**A table of elastic constant C33 and longitudinal speed of sound for crystals that contain indium**

The table lists the elastic constant C33 and longitudinal speed of sound of 14 crystals that contain indium. All values were calculated with SevenNet-0 in SevenNet.

| crystal | C33 (GPa) | longitudinal speed of sound (km/s) |
|---|---|---|
| ScGa2InO6 (P3m1) | 258.61 | 6.45 |
| YAlIn2O6 (R3) | 221.53 | 6.47 |
| ZnInNiAs (P3m1) | 105.13 | 3.70 |
| AlGaIn2O6 (P-6m2) | 263.03 | 6.65 |
| NaInF4 (R-3m) | 72.41 | 4.44 |
| Ce2InO2 (I4/mmm) | 108.93 | 4.25 |
| In8Cu5Au3 (P-3m1) | 115.43 | 3.09 |
| ScAlIn2O6 (P-6m2) | 254.18 | 6.86 |
| Ga2InP3 (I-4m2) | 106.15 | 5.01 |
| GaInO3 (R3c) | 200.33 | 5.88 |
| In4CdSb4S (R3m) | 56.96 | 3.15 |
| AlInO3 (R3) | 222.57 | 6.59 |
| Ga4InN5 (R3m) | 324.57 | 6.54 |
| Sc3In2N5 (I4/mmm) | 323.01 | 7.38 |

By longitudinal speed of sound, Sc3In2N5 comes out on top with 7.38 km/s and In8Cu5Au3 at the bottom with 3.09 km/s. On the whole, the longitudinal speed of sound and the elastic constant C33 rise together, though not in every case. The tendency does not hold for NaInF4 and In8Cu5Au3. With 4.44 km/s, NaInF4 has a higher longitudinal speed of sound than In8Cu5Au3 (3.09 km/s), while its elastic constant C33, 72.41 GPa, is lower than that of In8Cu5Au3 (115.43 GPa). Crystals that contain scandium (3 of them) average 6.90 km/s in longitudinal speed of sound, against 5.07 km/s for the remainder.